### Computed band gaps of crystals that contain sulfur

Here we list band gaps for 11 crystals that contain sulfur. The calculations used WC and were run in Quantum ESPRESSO 7.5. The structures used here come from an earlier relaxation with PBEsol. The column for mean atomic mass is taken from the formula. No calculation was needed for it.

| crystal | mean atomic mass (u) | band gap (eV) |
|---|---|---|
| Cd3Hg3TeS5 (P3m1) | 102.24 | 0.00 |
| HgSnS2 (P3m1) | 95.86 | 0.21 |
| AgBiS2 (R-3m) | 95.24 | 0.30 |
| Ta3SnS6 (P6_3/mcm) | 85.39 | 0.00 |
| RuSbS (P2_1/c) | 84.96 | 0.93 |
| Ge2SnSe2S (P3m1) | 75.66 | 0.19 |
| SrHfS3 (P4mm) | 72.46 | 0.58 |
| K4HgCS (R3m) | 57.29 | 0.26 |
| LaScS3 (Pnma) | 56.01 | 1.59 |
| ZrS2 (P4_2/nmc) | 51.78 | 0.70 |
| ZnS (P6_3mc) | 48.72 | 2.05 |

As a rule of thumb, a higher mean atomic mass comes with a smaller band gap in this table. Some crystals do not follow it. The trend does not hold for AgBiS2 and Ge2SnSe2S. Mean atomic mass: 95.24 u for AgBiS2, 75.66 u for Ge2SnSe2S. Band gap: 0.30 eV for AgBiS2, 0.19 eV for Ge2SnSe2S. So AgBiS2 has the higher mean atomic mass, but its band gap is larger. For the 3 crystals that contain tin, the band gap averages 0.13 eV. For the remaining crystals it averages 0.80 eV. The mean atomic mass is almost equal for Ta3SnS6 and RuSbS, at 85.39 u and 84.96 u. The band gap is not: 0.00 eV for Ta3SnS6, 0.93 eV for RuSbS.